Table of maximum atomic spin moments for crystals that contain manganese

Below are 10 crystals that contain manganese. Their maximum atomic spin moments come from calculations with PBE in GPAW 26.7.0. The relaxation of the structures was done beforehand, with PBEsol. The mean atomic mass follows from the formula alone. It is not a result of the calculations.

```
crystal     structure  mean atomic mass (u)  max. spin moment of an atom (μB)
Na2Mn2SbAs       P4mm                 58.76                               3.4
MnS2             Pa-3                 39.69                               1.1
MnRh        CsCl type                 78.92                               3.3
MnTe        rock salt                 91.27                               3.8
MnHg        CsCl type                127.76                               3.6
Li2MnF6         P-31c                 20.31                               2.7
MnSn2          I4/mcm                 97.45                               2.1
MnGa4           Im-3m                 66.77                               1.0
Na2MnF4        I4/mmm                 25.27                               4.4
MnF2           rutile                 30.98                               4.4
```

The mean maximum atomic spin moment is 3.8 μB for the 3 crystals that contain fluorine. It is 2.6 μB for the other crystals. For these crystals, the mean atomic mass does not follow the maximum atomic spin moment in any clear way.